**Calculated change in volume per atom and distance to the site's neighbours for point defects in crystals that contain antimony**

Calculated change in volume per atom and distance to the site's neighbours for 14 point defects in crystals that contain antimony. Method PBEsol, program VASP.

```
crystal      crystal structure                                                                defect  change in volume (%)  mean distance to neighbours (Å)
KNa4CuSb2                 R-3m                                            Ge-doped, cell of 32 atoms                 -1.07                            2.283
Al4GaSb2As3                R3m                                            Si-doped, cell of 30 atoms                 -2.00                            2.413
Ga2SbAs                   P3m1                                             P-doped, cell of 36 atoms                 -0.64                            2.421
Al3InSb4                 P-43m                                                              6.25% Ge                 -1.43                            2.512
AlGa2SbAs2                Imm2                                            Mg-doped, cell of 30 atoms                  0.84                            2.591
GaSb                    Cmc2_1                     12.5% Sn, −1% biaxial strain in the (10-10) plane                 -0.07                            2.594
In2SbP                    P3m1                                                                 25% S                 -2.45                            2.664
Al7Sb2P5                   R3m                                            Pb-doped, cell of 42 atoms                  1.89                            2.710
In4SbAs3                 P-43m                                            Sn-doped, cell of 32 atoms                 -0.01                            2.736
AlIn2SbAs2                P3m1  Sn-doped, −1.6% biaxial strain in the (0001) plane, cell of 24 atoms                  0.68                            2.742
AlIn4Sb4As                 R3m                                            Hg-doped, cell of 30 atoms                 -0.48                            2.760
Au3Sn2Sb4                P-3m1                                                                25% Ga                 -4.31                            2.807
Mo3Sb7                   Im-3m                                            Sn-doped, cell of 40 atoms                  0.07                            2.946
Ag3Sb                     Pmm2                                                              8.33% Zn                 -0.12                            2.965
```

Range of change in volume per atom: from -4.31 % for Au3Sn2Sb4 with 25% Ga to 1.89 % for Pb-doped Al7Sb2P5. Change in volume per atom versus distance to the site's neighbours: no discernible pattern.